The table below lists the mean nearest-neighbour distance, density and effective electron mass of 15 crystals of space group R3, as calculated with PBE in SIESTA 5.4.2.

\begin{tabular}{lrrr}
\hline
crystal & mean nearest-neighbour distance (Å) & density (g/cm³) & electron mass (mₑ) \\
\hline
Al2GaInS6 & 2.4357 & 3.70 & 0.13 \\
AlIn3O6 & 2.0253 & 6.39 & 0.18 \\
AlGa2InO6 & 1.9632 & 5.93 & 0.22 \\
AlGa3O6 & 1.9344 & 5.60 & 0.25 \\
LuAl2GaS6 & 2.4301 & 4.15 & 0.26 \\
ScGa2InO6 & 2.0107 & 5.73 & 0.28 \\
HfZn2GeO6 & 1.9718 & 7.24 & 0.29 \\
ScGa3O6 & 1.9756 & 5.45 & 0.30 \\
Mg2GeSnO6 & 1.9925 & 5.12 & 0.31 \\
TiCd2SnO6 & 2.0540 & 6.20 & 0.31 \\
ZrHfCd2O6 & 2.1293 & 7.18 & 0.34 \\
MgTiCdSnO6 & 2.0311 & 5.44 & 0.38 \\
YScAlInO6 & 2.0170 & 5.23 & 0.44 \\
Sc2AlInO6 & 2.0040 & 4.73 & 0.50 \\
Li2NbAsO6 & 1.9293 & 4.25 & 1.02 \\
\hline
\end{tabular}

In these data the effective electron mass shows no consistent dependence on the density. Averaged over the 3 crystals that contain cadmium, the density is 6.27 g/cm³. For the remaining crystals the average is 5.29 g/cm³. Calculations of this kind do not show whether all of these crystals can be made, and some of them exist only on paper.